## Films with (100) faces: ionisation energy, electron affinity and minimum direct gap

For 7 films with (100) faces we calculated ionisation energy, electron affinity and minimum direct gap with PBE, using VASP, and collected the results in the table. Before these calculations, the structures were relaxed with PBEsol.

```
crystal	crystal structure	film	ionisation energy (eV)	electron affinity (eV)	minimum direct gap (eV)
AlBN2(100)	Pmn2_1	12.7 Å	5.0	2.2	2.8
Al2GaAs3(100)	Imm2	6.0 Å	5.2	5.0	0.7
HfO2(100)	P4_2/nmc	7.1 Å	5.7	2.0	3.8
ZrO2(100)	P4_2/nmc	7.2 Å	5.8	2.4	3.5
MgSiO3(100)	C2/m	15.5 Å	6.5	3.2	3.3
TiSiO4(100)	Cmmm	9.4 Å	7.5	6.7	0.7
HgSO4(100)	Pmn2_1	13.1 Å	7.5	5.9	2.0
```

Crystals with a larger minimum direct gap mostly have a smaller electron affinity. The tendency does not hold for ZrO2(100) and AlBN2(100). The minimum direct gap of ZrO2(100) is larger, at 3.5 eV against 2.8 eV, but its electron affinity is larger: 2.4 eV against 2.2 eV.